The table lists minimum direct gaps for 9 crystals that contain sulfur, calculated with SCAN0 in VASP. Geometry relaxation was done separately, with HSE06. Mean atomic mass: from the formula, not from the calculations.

| crystal | structure | mean atomic mass (u) | minimum direct gap (eV) |
|---|---|---|---|
| GaAuS2 | I-42d | 82.7 | 1.804 |
| AlGaTeS2 | Pmm2 | 57.7 | 4.199 |
| GaCuS2 | I-42d | 49.3 | 3.075 |
| ZrSnS4 | P-4m2 | 56.4 | 2.691 |
| GaCd2AgS4 | I-42m | 66.3 | 2.962 |
| KGaS2 | I-42d | 43.2 | 4.708 |
| GaCd2AuS4 | I-42m | 77.5 | 2.228 |
| GaCd2CuS4 | I-42m | 60.8 | 2.753 |
| Ag2GeS3 | Cmc2_1 | 64.1 | 2.702 |

Minimum direct gap ranges from 1.804 eV for GaAuS2 to 4.708 eV for KGaS2. Crystals with a higher mean atomic mass mostly have a smaller minimum direct gap. One exception: GaCd2AgS4, with mean atomic mass 66.3 u, has a minimum direct gap of 2.962 eV, while ZrSnS4, with mean atomic mass 56.4 u, has 2.691 eV. So GaCd2AgS4 has the higher mean atomic mass but its minimum direct gap is larger. Minimum direct gap shows no steady trend down the group in the series GaCd2CuS4 2.753 eV, GaCd2AgS4 2.962 eV, GaCd2AuS4 2.228 eV.